The table holds the Poisson's ratio, volume per atom and elastic constant C12 of 10 crystals that contain oxygen. All values are my own calculations with PET-MAD-S 1.6+D3(BJ), run in UPET 0.3.1.

| crystal | structure | Poisson's ratio | volume per atom (Å³) | C12 (GPa) |
|---|---|---|---|---|
| Ba2TiSnO6 | P4/mmm | 0.225 | 13.327 | 91 |
| WO2 | P6_3/mmc | 0.228 | 11.767 | 131 |
| WMoO4 | P-3m1 | 0.229 | 11.611 | 125 |
| WMoO4 | P-6m2 | 0.222 | 11.602 | 126 |
| ZrO2 | P4_2/nmc | 0.314 | 11.193 | 208 |
| MgSnO3 | R-3 | 0.269 | 11.182 | 131 |
| PdO2 | CdI2 type | 0.241 | 11.125 | 95 |
| HfO2 | P4_2/nmc | 0.345 | 11.023 | 238 |
| KCoO2 | R-3m | 0.246 | 10.893 | 77 |
| AlInO3 | R32 | 0.295 | 10.449 | 176 |

The Poisson's ratio ranges from 0.222 for WMoO4 (P-6m2) to 0.345 for HfO2. I see the Poisson's ratio and the volume per atom moving in opposite directions in most cases: a crystal with a higher Poisson's ratio usually has a smaller volume per atom. Compare ZrO2 with KCoO2: the first has the higher Poisson's ratio (0.314 against 0.246) and still the larger volume per atom (11.193 Å³ against 10.893 Å³). A further exception appears when I compare WO2 with WMoO4 (P-6m2). WO2 has the higher Poisson's ratio of the two, 0.228 against 0.222, yet the volume per atom of WO2 is larger, with 11.767 Å³ against 11.602 Å³ for WMoO4 (P-6m2). I get a mean Poisson's ratio of 0.226 for the 3 crystals that contain tungsten and 0.276 for the remaining ones.